**The lattice parameter a and minimum optical phonon frequency of crystals of space group I-4m2 that contain tellurium**

This section turns to 7 crystals of space group I-4m2 that contain tellurium, whose lattice parameter a and minimum optical phonon frequency were computed with LDA as implemented in CP2K and are listed in the table that follows.

| crystal | a (Å) | min. optical phonon at Γ (cm⁻¹) |
|---|---|---|
| SnBiSbTe4 | 6.1503 | -76.3 |
| Ga2GeTe4 | 5.7314 | -43.1 |
| Hg5TeSe4 | 4.3822 | 15.9 |
| GeBi2Te4 | 6.1182 | -85.4 |
| Sc2TeSe2 | 4.0378 | 29.8 |
| Sc2GeTe4 | 5.7846 | -29.1 |
| Zn5TeSe2S2 | 3.9497 | 51.4 |

The lattice parameter a and the minimum optical phonon frequency tend to run in opposite directions here: a larger lattice parameter a usually goes together with a lower minimum optical phonon frequency. The comparison between SnBiSbTe4 and GeBi2Te4 does not fit this picture. The lattice parameter a of SnBiSbTe4 is 6.1503 Å, larger than the 6.1182 Å of GeBi2Te4, but the minimum optical phonon frequency of SnBiSbTe4 is higher, at -76.3 cm⁻¹ compared with -85.4 cm⁻¹.

Taken as a group, the 3 crystals that contain selenium show a mean lattice parameter a of 4.1232 Å, compared with 5.9461 Å for the others. Within this set, SnBiSbTe4 has the largest lattice parameter a, at 6.1503 Å, whereas Zn5TeSe2S2 has the smallest lattice parameter a, at 3.9497 Å.

It should be borne in mind that the negative phonon frequencies in the table are imaginary frequencies, and that each of them indicates that the structure, as given, is not a stable one.